Notes on crystals of space group C2/m: volume per atom and density

The following 7 crystals of space group C2/m were calculated with PET-OMAD-S. The program was UPET. The table shows their volume per atom and density. One column differs in kind. The mean atomic mass follows from the formula and is not a calculated result.

| crystal | volume per atom (Å³) | mean atomic mass (u) | density (g/cm³) |
|---|---|---|---|
| GeSiC2 | 11.8 | 31.2 | 4.372 |
| SiGe7 | 22.4 | 67.1 | 4.977 |
| K2MoO4 | 18.0 | 34.0 | 3.141 |
| Ag2CO3 | 12.7 | 46.0 | 6.027 |
| Li2HF | 8.0 | 8.5 | 1.755 |
| TaMo7 | 15.6 | 106.6 | 11.359 |
| In3Au5O4 | 19.0 | 116.1 | 10.161 |

At the top of the range lies SiGe7, with a volume per atom of 22.4 Å³. At the bottom lies Li2HF, with 8.0 Å³. A trend is visible. Crystals with a larger volume per atom mostly show a higher mean atomic mass. Compare SiGe7 and TaMo7. The volume per atom of SiGe7 is larger, at 22.4 Å³ against 15.6 Å³. Yet its mean atomic mass is lower: 67.1 u against 106.6 u.